# Calculated maximum shift of a host atom, outward shift of the neighbours and maximum atomic spin moment for point defects in crystals that contain antimony

I calculated the maximum shift of a host atom, outward shift of the neighbours and maximum atomic spin moment of 6 point defects in crystals that contain antimony with LDA, using VASP, and the values are collected in the table below.

```
crystal     crystal structure                                                              defect  max. shift of a host atom (Å)  mean outward shift of neighbours (Å)  max. spin moment of an atom (μB)
AlSb              zinc blende                                 Al-on-Sb antisite, cell of 32 atoms                            0.1                                  -0.1                             0.004
BiSbTeSe2                   –  Bi-on-Te antisite (next to 4 Bi and 2 Sb), sheet, cell of 20 atoms                            0.1                                   0.0                             0.190
Ga5InSbP5                P3m1                    P-on-Ga antisite (site 4 of 5), cell of 36 atoms                            0.1                                   0.0                             0.000
TiMnPd2Sb2                R3m                                 Pd-on-Ti antisite, cell of 24 atoms                            0.1                                   0.1                             3.799
Al4SbAs2P                 R3m         As-on-Al antisite (next to 1 As and 3 Sb), cell of 32 atoms                            0.2                                   0.1                             0.014
Li2TaSbO6                  R3                                        Sb vacancy, cell of 39 atoms                            0.6                                   0.2                             0.756
```

Where the outward shift of the neighbours is larger, the maximum atomic spin moment is mostly larger as well. An exception I noticed is the P-on-Ga antisite in Ga5InSbP5: its outward shift of the neighbours of 0.0 Å is above the -0.1 Å of the Al-on-Sb antisite in AlSb, but its maximum atomic spin moment, 0.000 μB, is smaller than the 0.004 μB I get for the Al-on-Sb antisite in AlSb. The spread in maximum atomic spin moment is set by the Pd-on-Ti antisite in TiMnPd2Sb2, at 3.799 μB, and the P-on-Ga antisite in Ga5InSbP5, at 0.000 μB.